Results for films that contain germanium: ionisation energy and electron affinity

Listed below are 8 films that contain germanium together with their ionisation energy and electron affinity. Each value comes from a calculation with HSE06 in VASP. Structural relaxation was done in advance with PBE, and these calculations start from the relaxed structures.

<table>
<tr><th>crystal</th><th>crystal structure</th><th>film</th><th>ionisation energy (eV)</th><th>electron affinity (eV)</th></tr>
<tr><td>GeTe(11-20)</td><td>–</td><td>13 Å, Ge at the surface</td><td>5.074</td><td>4.03</td></tr>
<tr><td>GeSnTeSe(11-20)</td><td>R3m</td><td>10.6 Å</td><td>4.979</td><td>4.09</td></tr>
<tr><td>Ge2SnTe3(010)</td><td>Cm</td><td>6.5 Å</td><td>5.094</td><td>4.16</td></tr>
<tr><td>Ge2N2O(110)</td><td>Imm2</td><td>11.8 Å</td><td>7.698</td><td>4.72</td></tr>
<tr><td>Ge3N4(0001)</td><td>P6_3/m</td><td>4.7 Å</td><td>6.822</td><td>5.51</td></tr>
<tr><td>GeSnO4(010)</td><td>Cmmm</td><td>10.0 Å</td><td>8.314</td><td>6.11</td></tr>
<tr><td>TiGeO4(010)</td><td>Cmmm</td><td>16.3 Å</td><td>8.751</td><td>6.18</td></tr>
<tr><td>Ge4F(0001)</td><td>–</td><td>13 Å, H-capped, F at the surface</td><td>7.411</td><td>6.71</td></tr>
</table>

The ionisation energy ranges from 4.979 eV for GeSnTeSe(11-20) to 8.751 eV for TiGeO4(010). The electron affinity and the ionisation energy mostly move in the same direction. A crystal with a larger electron affinity usually also has a higher ionisation energy. One exception: Ge4F(0001) has a larger electron affinity than GeSnO4(010) (6.71 eV against 6.11 eV), while the ionisation energy of Ge4F(0001) is lower (7.411 eV against 8.314 eV). The 3 crystals that contain tellurium have a mean ionisation energy of 5.049 eV. For the others, the mean is 7.799 eV.